Calculated maximum shift of a host atom, outward shift of the neighbours, defect formation energy and gap between filled and empty levels of point defects in crystals that contain aluminium

The maximum shift of a host atom, outward shift of the neighbours, defect formation energy and gap between filled and empty levels shown here for 7 point defects in crystals that contain aluminium are calculated values. VASP 6.6.1 was used, with PBEsol as the method.

| crystal | crystal structure | defect | max. shift of a host atom (Å) | mean outward shift of neighbours (Å) | defect formation energy (eV) | gap between filled and empty levels (eV) |
|---|---|---|---|---|---|---|
| Al2SbP | R3m | Al-on-Sb antisite, cell of 28 atoms | 0.23 | -0.11 | 2.082 | 0.0 |
| Al4SbAs2P | I-4 | As vacancy (site 1 of 2), cell of 31 atoms | 0.81 | -0.14 | 3.602 | 0.0 |
| Zn2Al3InO8 | Cm | Al vacancy (site 3 of 3), cell of 27 atoms | 0.32 | 0.15 | 11.488 | 0.0 |
| LaAlO3 | Cmcm | Al vacancy (site 1 of 2), cell of 29 atoms | 0.17 | 0.06 | 12.052 | 0.3 |
| YAl2InN4 | P-42m | Al-on-Y antisite, cell of 32 atoms | 0.25 | -0.25 | -0.234 | 1.3 |
| GaAl3N4 | Pm-3m | Al-on-Ga antisite, cell of 32 atoms | 0.03 | -0.03 | -2.665 | 2.3 |
| GaAlN2 | P3m1 | Al-on-Ga antisite (site 2 of 2), cell of 32 atoms | 0.05 | -0.04 | -1.792 | 2.9 |

Crystals with a larger gap between filled and empty levels tend to have a smaller maximum shift of a host atom. The Al-on-Y antisite in YAl2InN4 and the Al-on-Sb antisite in Al2SbP go against this. Although the gap between filled and empty levels of the Al-on-Y antisite in YAl2InN4 (1.3 eV) is larger than that of the Al-on-Sb antisite in Al2SbP (0.0 eV), a larger maximum shift of a host atom is obtained for the Al-on-Y antisite in YAl2InN4: 0.25 Å against 0.23 Å. The 3 crystals that contain nitrogen have a mean gap between filled and empty levels of 2.2 eV, the others one of 0.1 eV.